# Elastic constant C33, band gap and formation energy in crystals of four elements, calculated values

This table covers 8 crystals of four elements. It shows the elastic constant C33, band gap and formation energy of each. The values were computed with PBEsol, using VASP.

```
crystal            C33 (GPa)  band gap (eV)  formation energy (eV/atom)
YSc2GaN4 (R-3m)          396           0.39                       -1.49
InBPN (P3m1)             372           0.00                       -0.20
BaSrHf2O6 (I-42m)        358           3.87                       -3.49
GaInB2N4 (I-4)           301           2.73                       -0.57
CdMoSiO6 (P312)          150           1.80                       -2.06
Al6Sb2AsP3 (P3m1)        139           0.17                       -0.33
Al2InAs2P (I-4m2)        100           1.18                       -0.37
K2Be2AsP (P-6m2)          71           0.79                       -0.39
```

The elastic constant C33 and the formation energy seem unrelated in this set.